### Computed mean nearest-neighbour distance and formation energy for a set of crystals of space group R32

The table below lists the mean nearest-neighbour distance and formation energy of 11 crystals of space group R32, as calculated with PBEsol in VASP. Unlike the other columns, the mean atomic mass is obtained directly from the composition.

| crystal | mean nearest-neighbour distance (Å) | mean atomic mass (u) | formation energy (eV/atom) |
|---|---|---|---|
| TiAlO3 | 1.9290 | 24.6 | -2.9923 |
| SrAl2SnO6 | 1.9620 | 35.6 | -2.5692 |
| RbLiNb2O6 | 2.1007 | 37.4 | -2.5346 |
| Ni3S2 | 2.2175 | 48.0 | -0.4698 |
| KLiTa2O6 | 2.0743 | 50.4 | -2.7097 |
| Mg3Zn3Se4O2 | 2.2808 | 51.4 | -0.9359 |
| ZrNb5N6 | 2.1822 | 53.3 | -1.4491 |
| AlAg3O3 | 1.9108 | 56.9 | -0.7576 |
| LiAgOs2O6 | 1.9800 | 59.1 | -0.9886 |
| Zr3Mo3Si2 | 2.6067 | 77.2 | -0.3366 |
| AlAu5 | 2.8518 | 168.6 | -0.1624 |

Of the crystals listed, AlAu5 has the highest formation energy, -0.1624 eV/atom, and TiAlO3 has the lowest formation energy, -2.9923 eV/atom. A broad positive relation between formation energy and mean atomic mass is observed: a higher formation energy mostly goes with a higher mean atomic mass. This does not hold for Ni3S2 compared with ZrNb5N6. With a higher formation energy, -0.4698 eV/atom versus -1.4491 eV/atom, Ni3S2 nonetheless has a lower mean atomic mass, 48.0 u versus 53.3 u. For the subset of 7 crystals that contain oxygen, the average formation energy amounts to -1.9268 eV/atom, whereas the other crystals average -0.6045 eV/atom.

The calculations do not establish that every crystal listed can be made. Some of them are purely hypothetical.